Crystals that contain silicon: density and longitudinal speed of sound

For 11 crystals that contain silicon, the density and longitudinal speed of sound listed here come from calculations with SevenNet-0, carried out in SevenNet.

```
crystal,structure,density (g/cm³),longitudinal speed of sound (km/s)
SiGe6Pb,Amm2,5.401,3.380
Pd2SiGe,Pmc2_1,8.266,4.301
Pd3PtSi8,Pm-3m,6.187,4.874
Si5Sn2C,P-42m,4.032,5.178
Ni2SiGe,Pmn2_1,7.017,5.206
Ni3IrSi8,Cmmm,5.898,5.249
TiRu2MoSi2,Pmc2_1,7.757,5.551
Mo2SiC,Pmn2_1,7.450,6.021
LiCo2Si,Heusler,6.176,6.421
Ti2SiGeO8,I-4,4.751,7.451
Si2GeSnO8,P-1,5.481,8.526
```

Comparing the density with the longitudinal speed of sound reveals no obvious pattern among these crystals. At one end of the range stands Pd2SiGe, whose density of 8.266 g/cm³ is the highest here. At the other end is Si5Sn2C, with 4.032 g/cm³.